Results for crystals that contain zirconium: density and minimum direct gap

The table lists the density and minimum direct gap of 8 crystals that contain zirconium, calculated with PBEsol in VASP.

```
crystal        structure  density (g/cm³)  minimum direct gap (eV)
SrZrTiSnO6         F-43m             5.67                     2.49
Sr2ZrHfO6           Amm2             6.43                     3.81
Ba4Zr2SnPbO12     I4/mmm             7.01                     1.30
ZrSi4GeN8             Pm             3.89                     2.63
SrZrO3              Cmcm             5.48                     3.55
ZrSi3O8             P2/m             4.65                     1.26
Zr2HfGeO8           C222             5.90                     3.72
ZrNiO3               R-3             5.92                     1.32
```

Comparing density with minimum direct gap for these crystals gave no clear tendency in either direction. Although Zr2HfGeO8 and ZrNiO3 were nearly matched in density (5.90 g/cm³ against 5.92 g/cm³), the minimum direct gap came out at 3.72 eV for Zr2HfGeO8 and 1.32 eV for ZrNiO3.